## Results for films that contain tin: work function and density of states near the Fermi level

For 12 films that contain tin, the table reports the work function and density of states near the Fermi level as calculated with LDA in SIESTA. The geometries rest on a prior relaxation with r2SCAN, a different method from the one used for the values.

```
crystal          crystal structure    film  work function (eV)  DOS within 0.2 eV of the Fermi level (states/eV per atom)
Ti3Sn(10-11)              P6_3/mmc   3.4 Å                3.41                                                        1.6
Ni3Sn4(001)                   C2/m  15.0 Å                4.34                                                        0.6
Ag2PdSn(100)                  Pmmn   7.0 Å                4.79                                                        0.4
NiAuSn(001)                 I4/mmm   6.3 Å                4.71                                                        0.8
Cu3Sn(100)                    Pmmn   4.3 Å                4.74                                                        0.5
NiCuAgSn(010)               P2_1/m   8.6 Å                4.74                                                        0.5
CoCuSn2(10-10)               P-3m1  10.3 Å                4.35                                                        0.8
BaAu2Sn2(100)               P4/nmm   9.5 Å                3.63                                                        0.5
CuAuSnBi(11-20)               P3m1   8.7 Å                4.58                                                        0.4
CuAuSn2(11-20)                P312  11.0 Å                4.42                                                        0.4
Mg3Sn(0001)               P6_3/mmc  10.3 Å                3.47                                                        0.3
CaRu4Sn6(001)                I-42m   9.8 Å                4.64                                                        0.8
```

No crystal here exceeds Ag2PdSn(100) in work function (4.79 eV), and none falls below Ti3Sn(10-11) (3.41 eV). In these crystals, the density of states near the Fermi level does not follow the work function in any clear way.